### The distance to the site's neighbours, substitution energy and change in volume per atom of oxygen-doped crystals

This table gives the distance to the site's neighbours, substitution energy and change in volume per atom for 18 oxygen-doped crystals. The values come from calculations with MACE-MPA-0, done in MACE 0.3.16.

| crystal | crystal structure | defect | mean distance to neighbours (Å) | substitution energy (eV) | change in volume (%) |
|---|---|---|---|---|---|
| Sc2InN3 | Immm | O-doped, cell of 30 atoms | 2.3384 | −3.116 | −0.06 |
| Zr2HfTi2N5 | Cm | O-doped, cell of 30 atoms | 2.3429 | −1.641 | 0.30 |
| Al4PN3 | Pm | O-doped, +1.5% biaxial strain in the (001) plane, cell of 32 atoms | 2.0531 | −1.874 | 0.54 |
| Sc5InN6 | Cmmm | O-doped, cell of 24 atoms | 2.3129 | −3.208 | −0.37 |
| Sc3Ga2InN6 | Cm | O-doped, cell of 24 atoms | 2.2847 | −2.954 | 0.03 |
| InN | wurtzite | O-doped, cell of 36 atoms | 2.2785 | −2.744 | 0.30 |
| HfTaNb2N4 | P3m1 | O-doped, cell of 32 atoms | 2.2725 | −1.038 | 0.15 |
| TaNbN | P4/nmm | O-doped, cell of 24 atoms | 2.2885 | −1.012 | 0.32 |
| NbAsP | C2/m | O-doped, cell of 36 atoms | 1.6644 | −0.312 | −0.73 |
| Ti2C | R-3m | O-doped, cell of 36 atoms | 2.1221 | −3.069 | −0.20 |
| GaAlN2 | P-4m2 | O-doped, cell of 32 atoms | 2.0392 | −2.248 | 1.02 |
| TaC | WC type | O-doped, cell of 36 atoms | 2.3149 | −2.209 | 0.21 |
| HfN | rock salt | O-doped, cell of 32 atoms | 2.3651 | −1.220 | 0.38 |
| YSc3AlN5 | Cm | O-doped, cell of 30 atoms | 2.3275 | −3.470 | −0.85 |
| Al2InN3 | P6_3mc | O-doped, cell of 36 atoms | 2.1105 | −2.777 | 0.28 |
| Zr4HfN5 | I4/m | O-doped, cell of 40 atoms | 2.3943 | −1.450 | 0.32 |
| BN | wurtzite | O-doped, cell of 36 atoms | 1.6390 | −0.561 | −0.49 |
| Ge3N4 | Fd-3m | O-doped, cell of 28 atoms | 2.0797 | −1.883 | 1.55 |

In this table, the change in volume per atom and the substitution energy show no clear relation.

The defects are neutral. Their energies are for atoms exchanged with the pure elements.